## Table of density of states near the Fermi level and work function for films with (10-10) faces that contain nitrogen

This table contains calculated values of the density of states near the Fermi level and work function for 8 films with (10-10) faces that contain nitrogen. The calculations were made with r2SCAN in VASP. Prior to these calculations, the structures had been relaxed with PBEsol.

```
crystal          crystal structure                     film  DOS within 0.2 eV of the Fermi level (states/eV per atom)  work function (eV)
TiMoN2(10-10)                P-3m1                    9.8 Å                                                       0.41                4.17
TaMoN2(10-10)                P-3m1                    9.9 Å                                                       0.37                4.21
TaN(10-10)                       –   8 Å, Ta at the surface                                                       0.38                3.99
ZrHfN2(10-10)                 R-3m                    3.7 Å                                                       0.42                3.58
Zr2HfCN2(10-10)              P-3m1                    5.6 Å                                                       0.50                3.55
HfTa2N3(10-10)                   –   8 Å, Hf at the surface                                                       0.31                4.01
NbN(10-10)                       –  10 Å, Nb at the surface                                                       0.41                3.76
TiNbN2(10-10)                P-3m1                    7.6 Å                                                       0.55                3.97
```

The work function mostly decreases as the density of states near the Fermi level increases. An exception is TiNbN2(10-10): its density of states near the Fermi level is higher than that of ZrHfN2(10-10) (0.55 states/eV per atom against 0.42 states/eV per atom), yet its work function is larger (3.97 eV against 3.58 eV). Among the crystals listed, the work function is largest for TaMoN2(10-10) at 4.21 eV and smallest for Zr2HfCN2(10-10) at 3.55 eV.